Crystals of space group P3m1 that contain sulfur: effective hole mass and minimum direct gap

The following values of the effective hole mass and minimum direct gap refer to 21 crystals of space group P3m1 that contain sulfur and were obtained from PBE+D3(BJ) calculations performed with GPAW. Unlike the other columns, the mean atomic mass is obtained from the formula alone and not from the calculations. Whether each of these crystals can actually be synthesized is not shown by such calculations. Some are known only as hypothetical structures.

| crystal | hole mass (mₑ) | mean atomic mass (u) | minimum direct gap (eV) |
|---|---|---|---|
| WMoTe2S2 | 0.86 | 99.9 | 1.35 |
| W2TeS3 | 0.77 | 98.6 | 1.08 |
| In8Se7S | 0.11 | 94.0 | 0.32 |
| Hf3Se2S4 | 0.30 | 91.3 | 1.32 |
| Hf4SeS7 | 0.30 | 84.8 | 1.31 |
| Hf5SeS9 | 0.30 | 84.0 | 1.30 |
| Sn4Se5S3 | 0.76 | 80.5 | 0.81 |
| Ga8Te2Se5S | 0.28 | 77.5 | 0.39 |
| W2Mo2TeS7 | 0.98 | 76.0 | 1.10 |
| SnPbS4 | 0.79 | 75.7 | 0.70 |
| PtSn2SeS5 | 1.10 | 74.6 | 1.29 |
| Zn2TeS | 0.24 | 72.6 | 0.32 |
| HfSn4Se2S8 | 0.56 | 71.2 | 1.11 |
| WMo3TeS7 | 1.10 | 68.6 | 1.15 |
| ZrHfSnS6 | 0.70 | 64.5 | 1.51 |
| Al8Te4Se3S | 0.35 | 62.2 | 1.14 |
| GeSn3SeS7 | 0.87 | 61.0 | 0.74 |
| Mo4SeS7 | 0.96 | 57.3 | 1.22 |
| Ga4SeS3 | 0.35 | 56.8 | 1.34 |
| Zr4SeS7 | 0.31 | 55.7 | 0.99 |
| Al2Ga5InS8 | 0.57 | 48.4 | 1.42 |

With almost equal minimum direct gap, namely 1.10 eV for W2Mo2TeS7 and 1.11 eV for HfSn4Se2S8, the two crystals nevertheless show a clear difference in effective hole mass: 0.98 mₑ and 0.56 mₑ. Within this table, the minimum direct gap and the effective hole mass show no clear relation to each other. Of the crystals listed, 5 contain hafnium. Their minimum direct gap averages 1.31 eV, while the remaining crystals average 0.96 eV.